For 13 films with (11-20) faces, the table reports the band gap and surface energy. These are calculated values: Quantum ESPRESSO was used with PBEsol throughout.

```
crystal,crystal structure,film,band gap (eV),surface energy (J/m²)
ZrHfCN(11-20),R3m,8.1 Å,0.000,3.329
AlCuAg2(11-20),P3m1,7.1 Å,0.000,1.244
MgTe(11-20),wurtzite,20.5 Å,2.513,0.334
Zr2Ti2C3N(11-20),R-3m,4.7 Å,0.000,3.412
HfSiC2(11-20),P3m1,4.9 Å,0.000,2.004
Ag(11-20),R-3m,4.3 Å,0.000,1.194
Ba2SrSi6(11-20),P-3m1,6.0 Å,0.000,0.700
Na2PdC2(11-20),P-3m1,8.9 Å,0.602,0.445
SiC(11-20),NiAs type,8.6 Å,0.000,2.879
ZnS(11-20),R3m,7.6 Å,2.609,0.501
ZnHgSeS(11-20),P3m1,10.1 Å,1.021,0.214
Sb(11-20),R-3m,4.3 Å,0.000,0.354
CdAu(11-20),WC type,6.1 Å,0.000,0.754
```

In most cases, a crystal whose band gap is larger has a surface energy that is lower, although there are exceptions. Compare ZnS(11-20) with ZnHgSeS(11-20). Although ZnS(11-20) has the larger band gap (2.609 eV, against 1.021 eV for ZnHgSeS(11-20)), its surface energy of 0.501 J/m² is higher than the 0.214 J/m² of ZnHgSeS(11-20). Zr2Ti2C3N(11-20) has the highest surface energy in this set, 3.412 J/m², while ZnHgSeS(11-20) has the lowest, 0.214 J/m².